The table lists substitution energy, distance to the site's neighbours and maximum gap near the Fermi level for 6 point defects in crystals that contain zinc, calculated with PBEsol in Quantum ESPRESSO 7.5.

| crystal | crystal structure | defect | substitution energy (eV) | mean distance to neighbours (Å) | max. gap near the Fermi level (eV) |
|---|---|---|---|---|---|
| ZnO | zinc blende | Al-doped, cell of 32 atoms | -3.056 | 1.7996 | 0.680 |
| InGaZnO4 | R3m | Al-doped, cell of 28 atoms | -2.804 | 1.8257 | 1.319 |
| MgZn2O3 | P-3m1 | Al-doped, +3% biaxial strain in the (0001) plane, cell of 24 atoms | 0.934 | 1.9897 | 1.299 |
| MgZn3O4 | Pm-3m | N-doped, cell of 32 atoms | 4.653 | 2.0899 | 0.997 |
| Mg2ZnO3 | P-3m1 | N-doped, +3% biaxial strain in the (0001) plane, cell of 24 atoms | 4.986 | 2.1396 | 2.227 |
| K4ZnAsP | R3m | Ba-doped, cell of 28 atoms | -0.325 | 3.6797 | 0.851 |

Where the substitution energy is higher, the distance to the site's neighbours is mostly larger as well. The trend does not hold for N-doped MgZn3O4 and Ba-doped K4ZnAsP. N-doped MgZn3O4 has the higher substitution energy, 4.653 eV against -0.325 eV, but its distance to the site's neighbours is smaller, 2.0899 Å against 3.6797 Å.

All defects are neutral. Their energies are for atoms exchanged with the pure elements.